The following table summarises calculated maximum atomic spin moment and gap between filled and empty levels for 14 point defects in crystals that contain tellurium, obtained with r2SCAN in the unnamed code.

| crystal | crystal structure | defect | max. spin moment of an atom (μB) | gap between filled and empty levels (eV) |
|---|---|---|---|---|
| CdTe | zinc blende | 25% Nb | 2.00 | 0.000 |
| Ni3TeO6 | R3 | Nb-doped, cell of 40 atoms | 1.65 | 0.000 |
| InBi2SbTe4S2 | – | Pb-doped, sheet, cell of 20 atoms | 0.08 | 0.000 |
| BaTe | rock salt | Bi-doped, cell of 32 atoms | 0.45 | 0.000 |
| MgZn6Te2Se5 | R3m | Sb-doped, cell of 42 atoms | 0.36 | 0.000 |
| RuTe2 | Pa-3 | Ru vacancy, cell of 23 atoms | 0.00 | 0.000 |
| WTeSe | – | W-on-Te antisite, sheet, cell of 36 atoms | 0.89 | 0.000 |
| In2CuAgTe2Se2 | C2 | Bi-doped, cell of 32 atoms | 0.22 | 0.000 |
| AgInTe2 | I-42d | Bi-doped, cell of 32 atoms | 0.31 | 0.131 |
| InTe | – | Sb-doped, sheet, cell of 36 atoms | 0.21 | 0.338 |
| MgTe | R3m | Bi-doped, cell of 42 atoms | 0.32 | 0.474 |
| GaTeCl | – | Sn-doped, sheet, cell of 36 atoms | 0.16 | 0.609 |
| YSiTe3 | – | Si-on-Te antisite, sheet, cell of 40 atoms | 0.56 | 1.017 |
| Cs2MnTe2 | C2/c | Rb-doped, cell of 30 atoms | 4.35 | 2.571 |

Of the crystals listed, Rb-doped Cs2MnTe2 has the largest maximum atomic spin moment (4.35 μB), while the smallest maximum atomic spin moment belongs to the Ru vacancy in RuTe2 (0.00 μB). Neither a rising nor a falling tendency of the maximum atomic spin moment with the gap between filled and empty levels can be made out in these data.